### Results for films that contain copper: electron affinity and minimum direct gap

You'll find 6 films that contain copper listed below together with their electron affinity and minimum direct gap, each calculated with PBE+D3 using VASP 6.6.1. I should mention that the crystal structures were relaxed beforehand with PBE, not with the method used here.

| crystal | crystal structure | film | electron affinity (eV) | minimum direct gap (eV) |
|---|---|---|---|---|
| CuBr(110) | zinc blende | 12.1 Å | 4.044 | 1.47 |
| CuCl(11-20) | wurtzite | 7.7 Å | 3.674 | 1.42 |
| GaCuS2(100) | Pmn2_1 | 5.7 Å | 4.338 | 1.00 |
| GaCuSe2(110) | I-42d | 8.0 Å | 4.157 | 0.99 |
| InCuSe2(110) | I-42d | 8.3 Å | 4.410 | 0.61 |
| CuInS2(110) | I-42d | 9.9 Å | 4.483 | 0.61 |

There is a general tendency for the electron affinity to be smaller where the minimum direct gap is larger. The trend breaks down for CuBr(110) and CuCl(11-20). Although CuBr(110) has the larger minimum direct gap of the two (1.47 eV and 1.42 eV), its electron affinity is larger than that of CuCl(11-20) (4.044 eV and 3.674 eV).